## Density and volume per atom of crystals that contain sulfur, calculated values

I computed the density and volume per atom for 13 crystals that contain sulfur with PBE+D3(BJ), using VASP 6.6.1, and collect the results in the following table. I did not calculate the mean atomic mass. It is fixed by the chemical formula alone. A calculation of this type does not tell me whether a crystal can be made, and some of those listed exist only on paper.

| crystal | structure | density (g/cm³) | volume per atom (Å³) | mean atomic mass (u) |
|---|---|---|---|---|
| CuS2 | Pa-3 | 4.512 | 15.66 | 43 |
| As2S3 | Pnma | 3.934 | 20.77 | 49 |
| PdS2 | Pbca | 5.180 | 18.22 | 57 |
| Mo4Se5S3 | Pm | 6.411 | 18.88 | 73 |
| ZrHfTeS3 | Cm | 5.705 | 23.94 | 82 |
| Cd2SeS | P3m1 | 5.191 | 26.86 | 84 |
| Sn2TeSe2S | P3m1 | 5.942 | 25.85 | 93 |
| HfPt2TeS5 | Cm | 7.655 | 20.64 | 95 |
| TaMoTe2S2 | P3m1 | 7.782 | 21.20 | 99 |
| TaBiSe2S2 | Cm | 7.054 | 24.01 | 102 |
| In2Te2S | R-3m | 6.284 | 27.32 | 103 |
| PtSnTe2SeS | P3m1 | 7.938 | 23.71 | 113 |
| In4Sb4Te10SeS | P1 | 6.442 | 30.07 | 117 |

In most cases, the crystal with the higher mean atomic mass also has the larger volume per atom. Not every pair follows this. For PtSnTe2SeS the mean atomic mass is 113 u and for Cd2SeS it is 84 u, so PtSnTe2SeS has the higher mean atomic mass, yet the volume per atom of PtSnTe2SeS, 23.71 Å³, is smaller than that of Cd2SeS, 26.86 Å³. The same happens for HfPt2TeS5 and ZrHfTeS3. Of the two, HfPt2TeS5 has the higher mean atomic mass (95 u, compared with 82 u for ZrHfTeS3), and still its volume per atom, 20.64 Å³, is smaller than the 23.94 Å³ I get for ZrHfTeS3. I average the volume per atom separately: 24.68 Å³ for the 7 crystals that contain tellurium, and 20.73 Å³ for the rest.